**Computed density of states near the Fermi level and defect formation energy for a set of point defects in crystals that contain niobium**

For each of 19 point defects in crystals that contain niobium, the density of states near the Fermi level and defect formation energy given in the table were obtained from LDA calculations carried out with Quantum ESPRESSO.

```
crystal,crystal structure,defect,DOS within 0.4 eV of the Fermi level (states/eV per atom),defect formation energy (eV)
Ta2NbN3,P-6,"Ta-on-Nb antisite, cell of 36 atoms",0.114,-0.036
TaNbN2,P-6m2,"N vacancy, cell of 35 atoms",0.199,5.501
BaNbO3,P6_3/mmc,"H interstitial, cell of 31 atoms",0.217,0.901
NbAlN2,R-3m,"Nb vacancy, cell of 27 atoms",0.248,3.100
Ti3NbC4,R-3m,"C vacancy (next to 6 Ti), cell of 31 atoms",0.276,0.935
HfTaNb2N4,Pmm2,"Hf vacancy, cell of 31 atoms",0.302,3.285
Ta2NbC3,P-3m1,"Ta-on-Nb antisite, cell of 24 atoms",0.307,-0.099
TaNbCN,R3m,"N vacancy, cell of 27 atoms",0.322,2.004
Nb3CN2,R32,"C vacancy, cell of 23 atoms",0.322,1.873
NbWO4,Cmmm,"W vacancy, cell of 23 atoms",0.325,1.793
NbO,Pm-3m,"H interstitial, cell of 25 atoms",0.367,-0.672
TiNbAl6,C2/m,"Ti-on-Al antisite (next to 8 Al, 3 Nb and 1 Ti), cell of 24 atoms",0.369,0.935
Ta2NbAl9,C2/m,"Al vacancy (site 2 of 4), cell of 23 atoms",0.371,2.779
TaNbWC3,I4mm,"W-on-Ta antisite, cell of 30 atoms",0.383,1.716
TaNbC2,P-6m2,"Nb-on-Ta antisite, cell of 32 atoms",0.386,0.093
TaNbVC3,P3m1,"V-on-Nb antisite, cell of 24 atoms",0.411,0.415
Nb5Ge3,I4/mcm,"Ge vacancy (10-fold site), cell of 31 atoms",0.483,3.191
Hf3Nb2Ga3,P6_3/mcm,"Nb-on-Ga antisite, cell of 32 atoms",0.574,1.974
Ti4NbIr2Re,R-3m,"Ti vacancy (14-fold site), cell of 31 atoms",0.602,1.505
```

Within this set, the density of states near the Fermi level offers no reliable guide to the defect formation energy. Of all entries, the N vacancy in TaNbN2 has the highest defect formation energy and the H interstitial in NbO the lowest defect formation energy, at 5.501 eV and −0.672 eV respectively.

Only neutral defects are considered, and the energies refer to exchange of atoms with the pure elements.